The table lists 12 crystals of space group P-6m2 that contain nitrogen. For each, the maximum zone-centre phonon frequency without LO shift and density come from PET-MAD-S 1.6 calculations run in UPET. Calculations of this kind do not show whether all of these crystals can be made, and some of them exist only on paper.

```json
[
  {"crystal": "TaW2CN2", "max. phonon at Γ, no LO shift (cm⁻¹)": 534, "density (g/cm³)": 15.53},
  {"crystal": "Ti4AlSiN2", "max. phonon at Γ, no LO shift (cm⁻¹)": 579, "density (g/cm³)": 4.46},
  {"crystal": "La2MoGeN4", "max. phonon at Γ, no LO shift (cm⁻¹)": 631, "density (g/cm³)": 7.37},
  {"crystal": "Zr2HfNbN4", "max. phonon at Γ, no LO shift (cm⁻¹)": 664, "density (g/cm³)": 9.18},
  {"crystal": "TaV2N3", "max. phonon at Γ, no LO shift (cm⁻¹)": 672, "density (g/cm³)": 9.61},
  {"crystal": "HfNb2VN4", "max. phonon at Γ, no LO shift (cm⁻¹)": 679, "density (g/cm³)": 9.44},
  {"crystal": "Ta2NbCN2", "max. phonon at Γ, no LO shift (cm⁻¹)": 699, "density (g/cm³)": 12.37},
  {"crystal": "HfTi5N6", "max. phonon at Γ, no LO shift (cm⁻¹)": 710, "density (g/cm³)": 7.07},
  {"crystal": "Al2CuSiN4", "max. phonon at Γ, no LO shift (cm⁻¹)": 720, "density (g/cm³)": 4.23},
  {"crystal": "Ta2WCN2", "max. phonon at Γ, no LO shift (cm⁻¹)": 738, "density (g/cm³)": 14.98},
  {"crystal": "Ta2VN3", "max. phonon at Γ, no LO shift (cm⁻¹)": 839, "density (g/cm³)": 12.43},
  {"crystal": "V2SiS2N2", "max. phonon at Γ, no LO shift (cm⁻¹)": 974, "density (g/cm³)": 4.59}
]
```

For this set, the maximum zone-centre phonon frequency without LO shift and the density appear unrelated. The density ranges from 4.23 g/cm³ for Al2CuSiN4 to 15.53 g/cm³ for TaW2CN2. For the 3 crystals that contain carbon, the density averages 14.29 g/cm³. The remaining crystals average 7.60 g/cm³. For Ta2NbCN2 and HfTi5N6, the maximum zone-centre phonon frequency without LO shift hardly differs (699 cm⁻¹, 710 cm⁻¹), while the density does (12.37 g/cm³, 7.07 g/cm³).